Table: elastic constant C33 and bulk modulus for crystals of space group P4/mmm

This page gives calculated elastic constant C33 and bulk modulus for 14 crystals of space group P4/mmm. The calculations were done in UPET at the PET-OMat-S level.

| crystal | C33 (GPa) | bulk modulus (GPa) |
|---|---|---|
| VRuN2 | 548 | 296 |
| TaRu3Si2 | 365 | 241 |
| TiRu2W | 356 | 250 |
| Ti2Ru3W | 356 | 236 |
| Li5MoP2N | 307 | 82 |
| Mn5Co4Pt | 295 | 198 |
| Co9Ni2Pt | 223 | 155 |
| GaPb2SbO6 | 220 | 143 |
| Al3Cu2Ru | 197 | 139 |
| BaFe2PbO6 | 194 | 123 |
| InNi2Au | 174 | 143 |
| MnZn2Au | 124 | 100 |
| MnCd2 | 93 | 45 |
| Mg3SnTe2S2 | 71 | 47 |

- The highest elastic constant C33 in the table belongs to VRuN2 (548 GPa), the lowest elastic constant C33 to Mg3SnTe2S2 (71 GPa).
- There is a rough trend that the bulk modulus is higher where the elastic constant C33 is higher.
- The trend breaks for Li5MoP2N and InNi2Au. Li5MoP2N has an elastic constant C33 of 307 GPa and InNi2Au one of 174 GPa, yet the bulk modulus is 82 GPa for Li5MoP2N and 143 GPa for InNi2Au, so lower for Li5MoP2N.
- Looking at the 5 crystals that contain ruthenium, their elastic constant C33 averages 364 GPa. The other crystals average 189 GPa.